**A comparison of net spin moment per atom and density of states near the Fermi level among crystals of three elements**

For 12 crystals of three elements, the net spin moment per atom and density of states near the Fermi level were calculated with LDA using FLEUR MaX-R8.1, and the results are collected in the following table. The crystal structures were not relaxed with the method used for the properties but, in a preceding step, with PBEsol. The mean atomic mass given in the table is not a calculated result but follows directly from the chemical formula.

<table>
<tr><th>crystal</th><th>structure</th><th>net moment per atom (μB)</th><th>DOS within 0.2 eV of the Fermi level (states/eV per atom)</th><th>mean atomic mass (u)</th></tr>
<tr><td>Zr2VN3</td><td>Immm</td><td>0.0</td><td>0.582</td><td>46</td></tr>
<tr><td>CrAgTe2</td><td>R3m</td><td>0.8</td><td>0.210</td><td>104</td></tr>
<tr><td>MnPd2Sb</td><td>Heusler</td><td>1.0</td><td>0.473</td><td>97</td></tr>
<tr><td>GaFe2Ru</td><td>Heusler</td><td>1.2</td><td>1.273</td><td>71</td></tr>
<tr><td>Hf3CrN4</td><td>Pm-3m</td><td>0.4</td><td>0.361</td><td>80</td></tr>
<tr><td>Hf2Ru3N5</td><td>I4/mmm</td><td>0.1</td><td>0.833</td><td>73</td></tr>
<tr><td>Fe2PdRu</td><td>Pmmm</td><td>1.0</td><td>1.206</td><td>80</td></tr>
<tr><td>Co3Ni3Sb2</td><td>P4mm</td><td>0.0</td><td>0.932</td><td>75</td></tr>
<tr><td>LaGdSi4</td><td>I-4m2</td><td>1.1</td><td>0.608</td><td>68</td></tr>
<tr><td>GdRu2Si2</td><td>I4/mmm</td><td>1.4</td><td>0.555</td><td>83</td></tr>
<tr><td>Fe3Ni2Pd</td><td>C2/m</td><td>1.5</td><td>0.974</td><td>65</td></tr>
<tr><td>Cr4CN3</td><td>Cmmm</td><td>0.6</td><td>0.898</td><td>33</td></tr>
</table>

The 4 crystals that contain nitrogen have a mean net spin moment per atom of 0.3 μB, while the mean for the remaining crystals is 1.0 μB. The net spin moment per atom and the density of states near the Fermi level do not appear to be related in any consistent way for these crystals.